Electron affinity and minimum direct gap of films that contain arsenic

For 11 films that contain arsenic, PBE+D3(BJ) calculations in SIESTA yield the electron affinity and minimum direct gap shown in the table. Before these runs, PBEsol relaxes each crystal structure.

| crystal | crystal structure | film | electron affinity (eV) | minimum direct gap (eV) |
|---|---|---|---|---|
| Al2Ga3Sb2As3(11-20) | R3m | 4.1 Å | 3.487 | 1.703 |
| AlGa2As3(100) | Imm2 | 4.0 Å | 3.519 | 1.916 |
| GaAlAs2(11-20) | P3m1 | 8.0 Å | 3.766 | 1.742 |
| Al2GaIn2As5(11-20) | R3m | 8.3 Å | 3.866 | 1.457 |
| Cd2AsBr(11-20) | P3m1 | 6.7 Å | 3.949 | 1.266 |
| In6SbAs2P3(10-10) | P31m | 6.4 Å | 4.127 | 1.278 |
| Al5As2P3(100) | Imm2 | 7.9 Å | 4.174 | 1.341 |
| Al4AsP3(010) | Cm | 7.8 Å | 4.191 | 1.506 |
| Ga2AsP(11-20) | P3m1 | 5.9 Å | 4.437 | 1.398 |
| In2AsP(11-20) | R3m | 6.3 Å | 4.453 | 0.836 |
| Al2GaAs3(100) | I-4m2 | 6.0 Å | 4.857 | 0.608 |

Al2GaAs3(100) has the largest electron affinity in the table, at 4.857 eV, and Al2Ga3Sb2As3(11-20) the smallest, at 3.487 eV. A larger minimum direct gap usually goes with a smaller electron affinity in this set.

Compare Al4AsP3(010) and Cd2AsBr(11-20). The minimum direct gap of Al4AsP3(010) is larger, 1.506 eV against 1.266 eV, yet its electron affinity of 4.191 eV is larger than the 3.949 eV of Cd2AsBr(11-20). The mean electron affinity is 4.276 eV over the 5 crystals that contain phosphorus and 3.907 eV over the others.